Computed net spin moment per atom and formation energy of crystals of three elements

The table lists the net spin moment per atom and formation energy of 8 crystals of three elements, which we calculate with PBE in Quantum ESPRESSO. We derive the mean atomic mass from the formula, not from the calculations.

| crystal | net moment per atom (μB) | mean atomic mass (u) | formation energy (eV/atom) |
|---|---|---|---|
| Co3Ni4Cu (P4mm) | 0.95 | 59 | 0.03 |
| Fe3Co2Ni (Cmmm) | 2.10 | 57 | −0.02 |
| MnCuTe2 (P-3m1) | 1.01 | 93 | −0.07 |
| VMoSe4 (Cmmm) | 0.07 | 77 | −0.38 |
| LiCo7O8 (R-3m) | 0.20 | 34 | −0.78 |
| MnZnCl4 (Cmmm) | 0.83 | 44 | −1.09 |
| MgMnO3 (cubic perovskite) | 0.60 | 25 | −1.69 |
| Li3CuF6 (P2_1/c) | 0.20 | 20 | −2.32 |

A higher formation energy tends to go with a higher mean atomic mass in this set. Co3Ni4Cu and MnCuTe2 run against this tendency: Co3Ni4Cu has the higher formation energy of the two (0.03 eV/atom against −0.07 eV/atom), yet its mean atomic mass, 59 u, is lower than that of MnCuTe2, 93 u. Averaged over the 3 crystals that contain cobalt, the formation energy comes to −0.26 eV/atom, against −1.11 eV/atom for the rest. Co3Ni4Cu shows the highest formation energy in the table (0.03 eV/atom), while Li3CuF6 shows the lowest (−2.32 eV/atom).